### Computed distance to the site's neighbours, substitution energy and change in volume per atom for aluminium-doped crystals that contain tin

The table below lists the distance to the site's neighbours, substitution energy and change in volume per atom of 9 aluminium-doped crystals that contain tin, as calculated with SevenNet-0 in SevenNet 0.13.0.

```
crystal     crystal structure                      defect  mean distance to neighbours (Å)  substitution energy (eV)  change in volume (%)
Cu2ZnSnSe4              I-42m  Al-doped, cell of 32 atoms                           2.4479                      -1.0                   1.7
Si3Ge4Sn                  R3m  Al-doped, cell of 32 atoms                           2.4895                      -0.1                   0.7
Ge5Sn3                     R3  Al-doped, cell of 32 atoms                           2.6111                       0.0                  -0.4
Si3Sn                    P3m1  Al-doped, cell of 36 atoms                           2.4553                      -0.3                  -0.9
Si5Sn3                    R3m  Al-doped, cell of 32 atoms                           2.5417                      -0.2                  -1.1
Si2Sn                   I-4m2  Al-doped, cell of 30 atoms                           2.4691                      -0.3                  -1.1
InCo3SnS2                R-3m  Al-doped, cell of 28 atoms                           2.6111                      -0.3                  -1.4
Zn2SiSnO6                  R3  Al-doped, cell of 40 atoms                           1.9897                      -2.8                  -1.6
Si2SnC3                  P3m1  Al-doped, cell of 24 atoms                           2.0034                      -1.8                  -2.8
```

On the whole, where the distance to the site's neighbours was larger, the substitution energy was higher too. This tendency did not hold for Al-doped InCo3SnS2 and Al-doped Si3Ge4Sn. Although Al-doped InCo3SnS2 had the larger distance to the site's neighbours (2.6111 Å against 2.4895 Å), its substitution energy of -0.3 eV was lower than the -0.1 eV of Al-doped Si3Ge4Sn. Averaged over the 6 crystals that contain silicon, the distance to the site's neighbours was 2.3248 Å, and over the remaining ones 2.5567 Å.

Each defect was neutral, and its energy was defined for atoms exchanged with the pure elements.